**The volume per atom, lattice parameter c, effective hole mass and lattice parameter b of some crystals of space group C2/c that contain nitrogen**

We calculated the volume per atom, lattice parameter c, effective hole mass and lattice parameter b of 6 crystals of space group C2/c that contain nitrogen with r2SCAN. The calculations were run in VASP 6.6.1. The results are in the table.

| crystal | volume per atom (Å³) | c (Å) | hole mass (mₑ) | b (Å) |
|---|---|---|---|---|
| YAl2N3 | 10.88 | 5.282 | 0.54 | 9.96 |
| YSc2N3 | 12.57 | 5.682 | 0.36 | 9.87 |
| YGa2N3 | 11.40 | 5.402 | 0.48 | 9.84 |
| Mg3Al2N4 | 10.74 | 5.431 | 0.81 | 7.22 |
| Sc3InN4 | 11.78 | 5.580 | 0.60 | 6.44 |
| Sc3GaN4 | 11.01 | 5.446 | 0.50 | 6.31 |

There is a trend in the table. Crystals with a larger effective hole mass tend to have a smaller volume per atom. Compare Sc3InN4 with Sc3GaN4. The effective hole mass is larger for Sc3InN4 (0.60 mₑ) than for Sc3GaN4 (0.50 mₑ). But the volume per atom of Sc3InN4 (11.78 Å³) is larger than that of Sc3GaN4 (11.01 Å³).

The effective hole mass is largest for Mg3Al2N4, at 0.81 mₑ. It is smallest for YSc2N3, at 0.36 mₑ. We split the table into two groups. The 3 crystals that contain yttrium have a mean effective hole mass of 0.46 mₑ. The others average 0.64 mₑ.